This table collects calculated values of band gaps for 17 crystals that contain oxygen. The calculations used HSE06@PBE as implemented in GPAW. Before these calculations, the structures were relaxed with PBE. No calculation enters the mean atomic mass. It is derived from the formula of each crystal.

| crystal | structure | mean atomic mass (u) | band gap (eV) |
|---|---|---|---|
| LiGeBO4 | I-4 | 22.05 | 6.423 |
| AlGa2P3O12 | C2 | 25.07 | 6.550 |
| K6SO5 | P31m | 28.89 | 3.335 |
| ZrSiO4 | P6_3mc | 30.55 | 6.463 |
| Si2GeSnO8 | C2 | 31.29 | 5.160 |
| SnSiO4 | P-42_1m | 35.13 | 3.585 |
| Ga2O3 | Ia-3 | 37.49 | 3.741 |
| HfSiGe2O8 | P-1 | 39.99 | 3.887 |
| LuYAl2O6 | Pmma | 41.38 | 6.352 |
| Al3In5O12 | P1 | 42.35 | 3.208 |
| WMoO6 | Amm2 | 46.97 | 3.048 |
| Zn2SnO3 | Cmc2_1 | 49.58 | 2.703 |
| KSrZrBiO6 | F-43m | 52.29 | 2.893 |
| TaSbO5 | Pm | 54.67 | 2.693 |
| In2O3 | C2/m | 55.53 | 2.210 |
| HfZnO3 | R3c | 58.37 | 5.120 |
| In6PtGe2O9 | Fm-3m | 65.18 | 2.262 |

The band gap is largest for AlGa2P3O12 (6.550 eV). It is smallest for In2O3 (2.210 eV). Crystals with a higher mean atomic mass tend to have a smaller band gap. One exception is LuYAl2O6. Its mean atomic mass of 41.38 u exceeds the 28.89 u of K6SO5, but its band gap (6.352 eV) is larger than that of K6SO5 (3.335 eV). For the 3 crystals that contain indium, the mean band gap is 2.560 eV. It is 4.425 eV for all other crystals. Calculations of this kind do not show whether all of these crystals can be made. Some of them exist only on paper.